Crystals that contain titanium: maximum atomic spin moment and density of states near the Fermi level

The table below lists the maximum atomic spin moment and density of states near the Fermi level of 9 crystals that contain titanium, all calculated with revTPSS in VASP 6.6.1. The structures used here had been relaxed beforehand with a different method, PBE.

```
crystal     structure  max. spin moment of an atom (μB)  DOS within 0.2 eV of the Fermi level (states/eV per atom)
TiNbAl2Co4     P4/mmm                              0.86                                                       0.41
TiFeO3            R-3                              3.60                                                       0.31
TiVO4           I-4m2                              1.00                                                       0.53
TiCrN2         P4/mmm                              2.43                                                       0.31
Ba2TiRuO6        C2/m                              1.41                                                       0.21
TiFeO3           Cmcm                              3.63                                                       0.29
TiCo4W          F-43m                              0.51                                                       1.52
TiVO4            Imm2                              0.98                                                       0.34
TiVO4            Cmmm                              0.98                                                       0.47
```

The highest density of states near the Fermi level in the table belongs to TiCo4W (1.52 states/eV per atom). The lowest density of states near the Fermi level belongs to Ba2TiRuO6 (0.21 states/eV per atom). In most cases, the crystals with a larger maximum atomic spin moment show a lower density of states near the Fermi level. Exceptions exist. For TiFeO3 (R-3), the maximum atomic spin moment is 3.60 μB and the density of states near the Fermi level 0.31 states/eV per atom, for Ba2TiRuO6 they are 1.41 μB and 0.21 states/eV per atom, so the maximum atomic spin moment of TiFeO3 (R-3) is larger while its density of states near the Fermi level is higher. On average, the density of states near the Fermi level is 0.36 states/eV per atom for the 6 crystals that contain oxygen, and 0.75 states/eV per atom for the others.